A computational survey of net spin moment per atom, density of states near the Fermi level and degree of spin polarisation near the Fermi level in crystals of two elements

For 10 crystals of two elements, the net spin moment per atom, density of states near the Fermi level and degree of spin polarisation near the Fermi level given below were computed with PySCF 2.15.1 at the PW91 level. The crystal structures entering these calculations had been optimized with PBEsol. Unlike the other columns, the mean atomic mass is determined by the formula alone and not by the calculations.

```
crystal,structure,net moment per atom (μB),DOS within 0.2 eV of the Fermi level (states/eV per atom),mean atomic mass (u),degree of spin polarisation (%)
Ni3Pt,Cu3Au type,0.617,1.5,92.79,68.5
Mn3Pt,Cu3Au type,0.595,1.1,89.97,13.9
Fe3Pt,Cu3Au type,2.119,1.1,90.65,57.3
MnSe,NiAs type,2.046,0.6,66.95,7.1
FeNi,P4/mmm,1.637,0.6,57.27,43.9
SmS,rock salt,2.960,0.6,91.21,79.9
VSn2,P6_422,0.260,0.6,96.12,13.0
GdAs,rock salt,3.502,0.1,116.09,12.1
GdP,rock salt,3.498,0.1,94.11,15.0
GdN,rock salt,3.499,0.0,85.63,85.5
```

The degree of spin polarisation near the Fermi level and the mean atomic mass do not appear to be correlated in any systematic way for these crystals. Of all entries, GdN shows the highest degree of spin polarisation near the Fermi level, 85.5 %, whereas the degree of spin polarisation near the Fermi level of MnSe, 7.1 %, is the lowest.